The table below lists the electron affinity, band gap and ionisation energy of 6 films that contain aluminium, calculated with revTPSS in VASP. The crystal structures used here had been relaxed beforehand with r2SCAN.

| crystal | crystal structure | film | electron affinity (eV) | band gap (eV) | ionisation energy (eV) |
|---|---|---|---|---|---|
| AlN(10-10) | wurtzite | 13.5 Å | 2.7 | 2.878 | 5.620 |
| Al4SbAsP2(11-20) | R3m | 6.1 Å | 5.0 | 0.156 | 5.190 |
| Al3In2P5(11-20) | R3m | 8.0 Å | 4.1 | 1.432 | 5.540 |
| AlSiP3(001) | Pnma | 6.1 Å | 3.9 | 1.286 | 5.204 |
| Sc3AlInN5(010) | Imm2 | 6.7 Å | 2.9 | 0.959 | 3.883 |
| AlInSbP(11-20) | R3m | 4.3 Å | 3.6 | 1.754 | 5.362 |

- The band gap and the ionisation energy move largely in step, and a higher ionisation energy is found mostly among the crystals whose band gap is larger.
- Compare Sc3AlInN5(010) with Al4SbAsP2(11-20). The former has the larger band gap, 0.959 eV against 0.156 eV, but its ionisation energy is lower, 3.883 eV against 5.190 eV.
- No crystal here exceeds AlN(10-10) in band gap, and none falls below Al4SbAsP2(11-20), whose value of 0.156 eV compares with 2.878 eV for AlN(10-10).